### Formation energy, density and volume per atom of crystals of space group R-3m

We ran PET-MAD-S 1.6 in UPET on 13 crystals of space group R-3m. What came out is the formation energy, density and volume per atom you see in the table.

```
crystal     formation energy (eV/atom)  density (g/cm³)  volume per atom (Å³)
KYTe2                            -1.71              4.5                35.617
BaHgTe2                          -0.98              6.9                35.523
CdPbTe2                          -0.47              7.6                31.453
Sn2SeS3                          -0.49              4.7                24.414
MgSn2As2                         -0.26              5.6                24.197
AgSbS2                           -0.22              5.7                21.317
AgAuCl2                          -0.25              7.4                21.207
MgS2                             -1.05              2.4                20.480
Al4CuPt                          -0.57              6.1                16.652
TiPd                             -0.36              8.3                15.503
CuAg                              0.14              9.8                14.554
Li2Ga4PtRh                       -0.63              8.8                13.927
AlWN2                            -0.77             10.9                 9.090
```

Now compare the density with the volume per atom. A higher density mostly comes with a smaller volume per atom. The trend isn't perfect. Compare BaHgTe2 with MgS2. Density: 6.9 g/cm³ and 2.4 g/cm³. Volume per atom: 35.523 Å³ and 20.480 Å³. So BaHgTe2 has the higher density, but its volume per atom is larger.

Look at the mean atomic masses. For BaHgTe2 it is 148 u. For MgS2 it is 29 u. Density is mean atomic mass over volume per atom. So BaHgTe2 ends up denser, even with the larger volume per atom. There are 3 crystals here that contain sulfur. On average their density is 4.3 g/cm³, against 7.6 g/cm³ for the remaining ones.